Numerical results for crystals that contain indium: minimum optical phonon frequency, mean nearest-neighbour distance and maximum zone-centre phonon frequency without LO shift

For 21 crystals that contain indium, the minimum optical phonon frequency, mean nearest-neighbour distance and maximum zone-centre phonon frequency without LO shift were calculated with GFN1-xTB, using tblite 0.8.0, and are listed below. The mean atomic mass is taken from the formula, not calculated.

```json
[
  {"crystal": "InB5As3N3", "structure": "Cm", "mean atomic mass (u)": 36.30, "min. optical phonon at Γ (cm⁻¹)": 87, "mean nearest-neighbour distance (Å)": 1.68, "max. phonon at Γ, no LO shift (cm⁻¹)": 1265},
  {"crystal": "Al2InP3", "structure": "I-4m2", "mean atomic mass (u)": 43.62, "min. optical phonon at Γ (cm⁻¹)": 71, "mean nearest-neighbour distance (Å)": 2.44, "max. phonon at Γ, no LO shift (cm⁻¹)": 377},
  {"crystal": "ScGa4InN6", "structure": "Cm", "mean atomic mass (u)": 43.56, "min. optical phonon at Γ (cm⁻¹)": 68, "mean nearest-neighbour distance (Å)": 1.97, "max. phonon at Γ, no LO shift (cm⁻¹)": 563},
  {"crystal": "Ga4InAs2P3", "structure": "Cm", "mean atomic mass (u)": 63.65, "min. optical phonon at Γ (cm⁻¹)": 54, "mean nearest-neighbour distance (Å)": 2.44, "max. phonon at Γ, no LO shift (cm⁻¹)": 343},
  {"crystal": "Ga3In2AsP4", "structure": "Imm2", "mean atomic mass (u)": 63.76, "min. optical phonon at Γ (cm⁻¹)": 49, "mean nearest-neighbour distance (Å)": 2.47, "max. phonon at Γ, no LO shift (cm⁻¹)": 372},
  {"crystal": "AlIn2P3", "structure": "P3m1", "mean atomic mass (u)": 58.26, "min. optical phonon at Γ (cm⁻¹)": 42, "mean nearest-neighbour distance (Å)": 2.49, "max. phonon at Γ, no LO shift (cm⁻¹)": 368},
  {"crystal": "AlGaIn6P8", "structure": "Pm", "mean atomic mass (u)": 64.59, "min. optical phonon at Γ (cm⁻¹)": 40, "mean nearest-neighbour distance (Å)": 2.51, "max. phonon at Γ, no LO shift (cm⁻¹)": 378},
  {"crystal": "GaIn3P4", "structure": "R3m", "mean atomic mass (u)": 67.26, "min. optical phonon at Γ (cm⁻¹)": 40, "mean nearest-neighbour distance (Å)": 2.52, "max. phonon at Γ, no LO shift (cm⁻¹)": 362},
  {"crystal": "Ga2InAs2P", "structure": "I-4m2", "mean atomic mass (u)": 72.51, "min. optical phonon at Γ (cm⁻¹)": 39, "mean nearest-neighbour distance (Å)": 2.47, "max. phonon at Γ, no LO shift (cm⁻¹)": 320},
  {"crystal": "Al4In4P7N", "structure": "Cm", "mean atomic mass (u)": 49.88, "min. optical phonon at Γ (cm⁻¹)": 39, "mean nearest-neighbour distance (Å)": 2.35, "max. phonon at Γ, no LO shift (cm⁻¹)": 443},
  {"crystal": "Al3GaIn2P6", "structure": "P3m1", "mean atomic mass (u)": 47.18, "min. optical phonon at Γ (cm⁻¹)": 35, "mean nearest-neighbour distance (Å)": 2.43, "max. phonon at Γ, no LO shift (cm⁻¹)": 396},
  {"crystal": "In4AsP3", "structure": "Amm2", "mean atomic mass (u)": 78.39, "min. optical phonon at Γ (cm⁻¹)": 29, "mean nearest-neighbour distance (Å)": 2.59, "max. phonon at Γ, no LO shift (cm⁻¹)": 331},
  {"crystal": "In5As3P2", "structure": "Cm", "mean atomic mass (u)": 86.08, "min. optical phonon at Γ (cm⁻¹)": 25, "mean nearest-neighbour distance (Å)": 2.60, "max. phonon at Γ, no LO shift (cm⁻¹)": 338},
  {"crystal": "In3TlAs3P", "structure": "Amm2", "mean atomic mass (u)": 100.57, "min. optical phonon at Γ (cm⁻¹)": 22, "mean nearest-neighbour distance (Å)": 2.62, "max. phonon at Γ, no LO shift (cm⁻¹)": 313},
  {"crystal": "In5As4P", "structure": "Cm", "mean atomic mass (u)": 90.48, "min. optical phonon at Γ (cm⁻¹)": 22, "mean nearest-neighbour distance (Å)": 2.61, "max. phonon at Γ, no LO shift (cm⁻¹)": 330},
  {"crystal": "Al5InAs5P", "structure": "Cm", "mean atomic mass (u)": 54.61, "min. optical phonon at Γ (cm⁻¹)": 19, "mean nearest-neighbour distance (Å)": 2.40, "max. phonon at Γ, no LO shift (cm⁻¹)": 411},
  {"crystal": "In3TlAs4", "structure": "P3m1", "mean atomic mass (u)": 106.07, "min. optical phonon at Γ (cm⁻¹)": 18, "mean nearest-neighbour distance (Å)": 2.64, "max. phonon at Γ, no LO shift (cm⁻¹)": 235},
  {"crystal": "Al2In5As3P4", "structure": "R3m", "mean atomic mass (u)": 69.77, "min. optical phonon at Γ (cm⁻¹)": 15, "mean nearest-neighbour distance (Å)": 2.51, "max. phonon at Γ, no LO shift (cm⁻¹)": 363},
  {"crystal": "In4SbAsP2", "structure": "Cm", "mean atomic mass (u)": 89.74, "min. optical phonon at Γ (cm⁻¹)": -31, "mean nearest-neighbour distance (Å)": 2.61, "max. phonon at Γ, no LO shift (cm⁻¹)": 328},
  {"crystal": "In4SbP3", "structure": "Amm2", "mean atomic mass (u)": 84.25, "min. optical phonon at Γ (cm⁻¹)": -32, "mean nearest-neighbour distance (Å)": 2.61, "max. phonon at Γ, no LO shift (cm⁻¹)": 328},
  {"crystal": "In4SbAs2P", "structure": "Amm2", "mean atomic mass (u)": 95.23, "min. optical phonon at Γ (cm⁻¹)": -40, "mean nearest-neighbour distance (Å)": 2.63, "max. phonon at Γ, no LO shift (cm⁻¹)": 326}
]
```

In the table, the mean nearest-neighbour distance of In3TlAs4 (2.64 Å) is the largest, and that of InB5As3N3 (1.68 Å) the smallest. Crystals with a larger mean nearest-neighbour distance tend to have a higher mean atomic mass. Compared with Ga2InAs2P, AlGaIn6P8 has a larger mean nearest-neighbour distance (2.51 Å against 2.47 Å) but a mean atomic mass that is lower (64.59 u against 72.51 u). This pair runs against the tendency. For Al2InP3 and Ga2InAs2P, the mean nearest-neighbour distance nearly coincides (2.44 Å, 2.47 Å), while the mean atomic mass separates them (43.62 u, 72.51 u).

Phonon frequencies below zero in this table are imaginary frequencies written with a negative sign. They indicate that this form of the structure is not stable.